Here we summarize r2SCAN calculations in the unnamed plane-wave code of the elastic constant C11, density of states near the Fermi level, transverse speed of sound and elastic constant C44 for 10 crystals that contain titanium.

| crystal | structure | C11 (GPa) | DOS within 0.2 eV of the Fermi level (states/eV per atom) | transverse speed of sound (km/s) | C44 (GPa) |
|---|---|---|---|---|---|
| CaMgTi2P4 | P4/mmm | 201.6 | 0.273 | 4.2 | 47 |
| Ti2AlB | P6_3/mmc | 220.1 | 0.585 | 4.7 | 87 |
| HfTi3C4 | P4/mmm | 502.4 | 0.137 | 5.2 | 184 |
| TiAlCuW | F-43m | 206.2 | 0.779 | 2.4 | 71 |
| TiAgPt2 | P-6m2 | 238.5 | 0.750 | 1.8 | 33 |
| Ti2NbC2N | I4mm | 566.1 | 0.341 | 5.9 | 191 |
| Hf2TiC3 | P-3m1 | 498.1 | 0.126 | 4.3 | 192 |
| Ti3Al2Mo3 | R32 | 247.6 | 1.059 | 3.1 | 68 |
| TiAl2Rh | P4/mmm | 223.6 | 0.684 | 3.6 | 116 |
| ZrTiVN3 | P3m1 | 479.0 | 0.493 | 5.1 | 202 |

In this table, ZrTiVN3 has the highest elastic constant C44, at 202 GPa, and TiAgPt2 the lowest, at 33 GPa. As a rule, the elastic constant C44 is higher where the transverse speed of sound is higher, with some exceptions. The trend does not hold for CaMgTi2P4 and TiAlCuW. With 4.2 km/s against 2.4 km/s, CaMgTi2P4 has the higher transverse speed of sound, and still its elastic constant C44, at 47 GPa, is lower than that of TiAlCuW, at 71 GPa. Taking only the 3 crystals that contain carbon, the mean elastic constant C44 is 189 GPa. The remaining crystals average 89 GPa.